Effective hole mass and band gap of crystals of three elements

r2SCAN+D4 calculations in VASP 6.6.1 supply the effective hole mass and band gap for the 7 crystals of three elements of this table. Structural relaxation preceded these calculations and used r2SCAN.

<table>
<tr><th>crystal</th><th>structure</th><th>hole mass (mₑ)</th><th>band gap (eV)</th></tr>
<tr><td>Al2SiO5</td><td>P-1</td><td>2.41</td><td>6.6</td></tr>
<tr><td>Ba2Bi2O5</td><td>P2_1/c</td><td>1.46</td><td>2.3</td></tr>
<tr><td>Al5GaN6</td><td>P31m</td><td>0.71</td><td>4.4</td></tr>
<tr><td>SrHgO2</td><td>Pnma</td><td>0.70</td><td>0.8</td></tr>
<tr><td>Zn5Cd3S8</td><td>P3m1</td><td>0.64</td><td>1.7</td></tr>
<tr><td>CaCu2O2</td><td>I4_1/amd</td><td>0.62</td><td>1.7</td></tr>
<tr><td>Cd3HgS4</td><td>Cm</td><td>0.32</td><td>1.1</td></tr>
</table>

In most cases, a crystal with a larger effective hole mass also has a larger band gap. Compared with CaCu2O2, SrHgO2 has the larger effective hole mass (0.70 mₑ against 0.62 mₑ) and still the smaller band gap (0.8 eV against 1.7 eV).